Calculations with LDA in SIESTA supplied the formation energy, volume per atom and density shown here for 12 crystals that contain copper. The mean atomic mass needs no calculation beyond the formula itself.

| crystal | formation energy (eV/atom) | volume per atom (Å³) | mean atomic mass (u) | density (g/cm³) |
|---|---|---|---|---|
| Mg4GaCuO6 (P2/m) | -2.523 | 9.32 | 27 | 4.847 |
| Al2CuGeS5 (P3m1) | -0.896 | 16.76 | 39 | 3.859 |
| Cr2Cu6BrClO8 (P4mm) | -1.213 | 11.87 | 40 | 5.662 |
| AlCu (P4/nmm) | -0.161 | 12.73 | 45 | 5.904 |
| CuSnO2 (P4/nmm) | -1.066 | 13.39 | 54 | 6.641 |
| CaCu5 (P6/mmm) | -0.094 | 13.82 | 60 | 7.168 |
| Al5CuAg4 (P-6m2) | -0.098 | 15.22 | 63 | 6.871 |
| Ni8Cu2Ag2SnSb3 (I4/mmm) | -0.010 | 13.32 | 81 | 10.101 |
| Cu6AuPt (Fm-3m) | -0.081 | 12.14 | 97 | 13.219 |
| Cu3Au (Cu3Au type) | -0.020 | 12.40 | 97 | 12.975 |
| Cu2GeTe3 (Imm2) | 0.079 | 26.25 | 97 | 6.142 |
| In2Cu2Au (P3m1) | -0.042 | 17.17 | 111 | 10.712 |

- Across the table, mean atomic mass mostly increases along with density, so a higher density tends to mean a higher mean atomic mass.
- For CaCu5 (density 7.168 g/cm³, mean atomic mass 60 u) and Cu2GeTe3 (density 6.142 g/cm³, mean atomic mass 97 u), the tendency fails: the higher density belongs to CaCu5, yet its mean atomic mass is lower.
- Despite heavier atoms, Cu2GeTe3 is less dense than CaCu5. Its volume per atom is 26.25 Å³, against 13.82 Å³. Since density is mean atomic mass divided by volume per atom, this accounts for the difference.

Some of these crystals exist only on paper. Calculations of this kind cannot show whether all of them can be made.